Listed below are the work function, mean nearest-neighbour distance and surface energy of 15 films that contain titanium. All values are calculated, with r2SCAN as the method and VASP 6.6.1 as the program.

```
crystal          crystal structure    film  work function (eV)  mean nearest-neighbour distance (Å)  surface energy (J/m²)
TiSi3C4(11-20)                P3m1   4.7 Å                 4.7                                1.835                   2.61
TiNbO4(100)                  I-4m2   7.8 Å                 3.7                                1.890                   0.81
TiMoC2(11-20)                 R-3m   6.1 Å                 4.1                                2.050                   3.08
ZrTiN2(010)                   C2/m   7.8 Å                 3.1                                2.071                   2.79
Hf2TiCN2(11-20)               P3m1   7.9 Å                 3.2                                2.112                   3.23
HfTiN2(110)                 P4/mmm   4.4 Å                 2.6                                2.122                   1.58
TiNiSi4(101)                P4/mmm  12.6 Å                 5.0                                2.365                   1.49
TiMoP2(010)                   Imm2   4.9 Å                 4.5                                2.386                   2.59
TiSi(100)                     Pnma  12.9 Å                 2.9                                2.458                   2.47
ZrTiPt2Si2(100)             Pmn2_1   5.8 Å                 4.5                                2.490                   2.34
TiRu2Sn(110)               Heusler   8.8 Å                 4.3                                2.590                   2.21
TiNbAl2Ru(110)                I4mm   8.7 Å                 4.3                                2.592                   1.94
TiTaAl3Co(010)                Amm2   5.5 Å                 4.3                                2.598                   2.25
TiRu(110)                CsCl type   6.5 Å                 4.6                                2.611                   2.82
Ti2Cu(100)                  I4/mmm   5.8 Å                 3.5                                2.679                   2.23
```

The data do not show any evident connection between the surface energy and the mean nearest-neighbour distance. Although the surface energy of TiSi3C4(11-20) (2.61 J/m²) is close to that of TiMoP2(010) (2.59 J/m²), their mean nearest-neighbour distances differ markedly, at 1.835 Å and 2.386 Å.